The following table gives the elastic constant C44, longitudinal speed of sound, Debye temperature and shear modulus of 16 crystals that contain cobalt, as calculated in UPET 0.3.1 with PET-OMat-S.

| crystal | C44 (GPa) | longitudinal speed of sound (km/s) | elastic Debye temperature (K) | shear modulus (GPa) |
|---|---|---|---|---|
| AlCoCu (half-Heusler) | 9 | 4.6 | 113 | 4 |
| CoAg2SiTe4 (I-4) | 18 | 3.3 | 164 | 13 |
| Co2NCl (P3m1) | 31 | 4.8 | 332 | 29 |
| Fe2Co7Pt (P3m1) | 34 | 4.7 | 336 | 53 |
| TaCoSn (half-Heusler) | 66 | 4.9 | 338 | 79 |
| CoW2Si3Ge3 (I4mm) | 38 | 5.3 | 379 | 72 |
| Co2NiPt (P4/mmm) | 130 | 5.0 | 406 | 101 |
| CoNi4Si10 (I4/mmm) | 57 | 6.5 | 430 | 44 |
| Co2NiCu (R-3m) | 68 | 5.7 | 447 | 81 |
| Ta2Co9W (R3m) | 108 | 5.6 | 452 | 121 |
| HfCo6SiGe5 (P6mm) | 77 | 5.8 | 462 | 98 |
| Co3RuSi8 (R-3m) | 69 | 6.8 | 479 | 60 |
| Mn3Co3AsP2 (P-6) | 82 | 6.0 | 480 | 81 |
| Al3Co4Si (R3) | 84 | 6.8 | 542 | 84 |
| LiMgCo12P8 (P-6m2) | 95 | 7.0 | 571 | 98 |
| TiCo6Si6 (P6/mmm) | 120 | 7.8 | 664 | 130 |

The shear modulus and the elastic constant C44 mostly move in the same direction. A crystal with a higher shear modulus usually also has a higher elastic constant C44. One exception: TaCoSn has a higher shear modulus than Co3RuSi8 (79 GPa against 60 GPa), while the elastic constant C44 of TaCoSn is lower (66 GPa against 69 GPa). The elastic constant C44 ranges from 9 GPa for AlCoCu to 130 GPa for Co2NiPt.